### Computed mean nearest-neighbour distance, density of states near the Fermi level and density of crystals that contain tungsten

I calculated the mean nearest-neighbour distance, density of states near the Fermi level and density of 10 crystals that contain tungsten with rSCAN in VASP. The results are in the table. For completeness: the mean atomic mass is derived from the formula alone.

\begin{tabular}{lrrrrr}
\hline
crystal & structure & mean atomic mass (u) & mean nearest-neighbour distance (Å) & DOS within 0.2 eV of the Fermi level (states/eV per atom) & density (g/cm³) \\
\hline
NbWSb2 & P-6m2 & 130.1 & 2.75 & 0.689 & 10.6 \\
TaWSb2 & P-6m2 & 152.1 & 2.75 & 0.652 & 12.4 \\
W2MoSi5Ge & I4mm & 75.2 & 2.59 & 0.075 & 9.1 \\
W2MoN3 & P-6m2 & 84.3 & 2.17 & 0.539 & 13.7 \\
W2GeC & P6\_3/mmc & 113.1 & 2.27 & 0.453 & 14.2 \\
VWSb2 & P-6m2 & 119.6 & 2.72 & 0.392 & 10.2 \\
W4Mo3 & Fmm2 & 146.2 & 2.74 & 0.467 & 15.3 \\
WN & NiAs type & 98.9 & 2.18 & 0.388 & 16.4 \\
WSi2 & I4/mmm & 80.0 & 2.59 & 0.068 & 9.9 \\
Rh3W & P6\_3/mmc & 123.1 & 2.68 & 0.733 & 14.6 \\
\hline
\end{tabular}

There is a tendency for the mean nearest-neighbour distance to be larger in crystals whose mean atomic mass is higher. An exception is WN: its mean atomic mass is higher than that of W2MoSi5Ge (98.9 u against 75.2 u), yet its mean nearest-neighbour distance is smaller (2.18 Å against 2.59 Å).